# Computed work function and surface energy for films that contain iridium

The table lists the work function and surface energy of 20 films that contain iridium, calculated with PBEsol in Quantum ESPRESSO 7.5.

```
crystal            crystal structure    film  work function (eV)  surface energy (J/m²)
TaIrSi(010)                     Pnma   3.8 Å                 4.8                    2.8
NiIrSi2(100)                  Pmn2_1   6.9 Å                 5.0                    2.3
Zr2Ir(101)                    I4/mcm   6.4 Å                 3.9                    2.0
ScIrSi3(100)                    I4mm   8.1 Å                 4.5                    1.3
IrS2(001)                       Pa-3  11.3 Å                 5.1                    0.7
Rh2IrSn(100)                  I4/mmm   7.9 Å                 4.9                    2.0
Pd2RhIr(010)                    C2/m   5.4 Å                 5.1                    2.5
CoIrSi2(100)                    P2_1  13.7 Å                 4.9                    2.5
IrAs2(001)                    P2_1/c  11.4 Å                 4.8                    1.4
TiIrSi2(010)                  P2_1/m   8.0 Å                 4.8                    1.6
IrSi(001)                      P2_13   7.1 Å                 4.8                    1.6
CoIrGe2(001)                    P2_1   4.8 Å                 4.8                    1.3
CoIrSiGe(001)                   P2_1  14.1 Å                 5.0                    2.2
Zr2AuIrSn2(11-20)                R3m   9.0 Å                 4.2                    1.9
LaIr2Si2(100)                 P4/nmm   6.3 Å                 4.0                    1.7
Pd3Ir(010)                    P2_1/m   3.9 Å                 5.3                    2.2
ZnIrRuSn(110)                   P4mm   6.6 Å                 4.8                    1.6
NiIrGe(001)                   P4/nmm  12.2 Å                 5.0                    1.8
Ir2Se3(010)                     Pbcn   9.5 Å                 5.1                    1.3
Al3Ir(11-20)                    R-3m   7.2 Å                 4.4                    1.7
```

Sorting by work function leaves the surface energy without a recognizable pattern. The surface energy ranges from 0.7 J/m² for IrS2(001) to 2.8 J/m² for TaIrSi(010).